This page collects the lattice parameter c, minimum optical phonon frequency and mean nearest-neighbour distance of 7 crystals with the wurtzite structure, as calculated with HSE06 in the unnamed code.

| crystal | c (Å) | min. optical phonon at Γ (cm⁻¹) | mean nearest-neighbour distance (Å) |
|---|---|---|---|
| CdO | 5.70 | 63 | 2.193 |
| InP | 6.83 | 56 | 2.553 |
| ZnO | 5.22 | 99 | 1.977 |
| BP | 5.28 | 223 | 1.954 |
| MnO | 5.35 | 104 | 2.068 |
| BN | 4.19 | 488 | 1.555 |
| CdTe | 7.60 | 30 | 2.842 |

There is a general tendency here: where the mean nearest-neighbour distance is larger, the lattice parameter c is usually larger as well. One exception is ZnO against BP: ZnO has the larger mean nearest-neighbour distance (1.977 Å against 1.954 Å), yet its lattice parameter c is smaller, at 5.22 Å compared with 5.28 Å. The lattice parameter c ranges from 4.19 Å for BN up to 7.60 Å for CdTe.